Crystals that contain germanium and their calculated formation energy, volume per atom and net spin moment per atom

For this numerical experiment the formation energy, volume per atom and net spin moment per atom of 12 crystals that contain germanium were calculated with PBE, using VASP 6.6.1, and the results are collected in the following table. No calculation was needed for the mean atomic mass, which is obtained directly from the chemical formula. The calculations leave open whether each crystal can be made in practice, and some of them exist only on paper.

```
crystal       structure  formation energy (eV/atom)  mean atomic mass (u)  volume per atom (Å³)  net moment per atom (μB)
Mn3GeC2        P6_3/mmc                       0.028                  43.6                 10.26                     0.000
Mn4Co4Si3Ge          Pm                      -0.376                  51.0                 12.20                     1.179
TiCo6Ge6         P6/mmm                      -0.285                  64.4                 13.00                     0.000
HfV3Si3Ge            Pm                      -0.388                  61.0                 14.66                     0.123
Sc4Fe4Ge7        I4/mmm                      -0.562                  60.8                 15.59                     0.170
V2Al3Cu2Ge5        Cmcm                      -0.061                  56.1                 16.12                     0.000
Sc4Mn2Ni2Ge3       Cmcm                      -0.455                  56.8                 16.98                     0.440
CrGeAs             Pbca                       0.105                  66.5                 17.57                     0.931
Sc3CoSiGe          Pnma                      -0.708                  49.1                 18.24                     0.000
Mn2Cu4SiGeS8         Pm                      -0.458                  45.1                 19.04                     0.625
Ca2Mn2SiGe3        Immm                      -0.277                  54.5                 19.67                     0.742
Ca2NiGe3           Pnnm                      -0.501                  59.5                 20.64                     0.000
```

The values of net spin moment per atom give no useful indication of the formation energy within this set of crystals.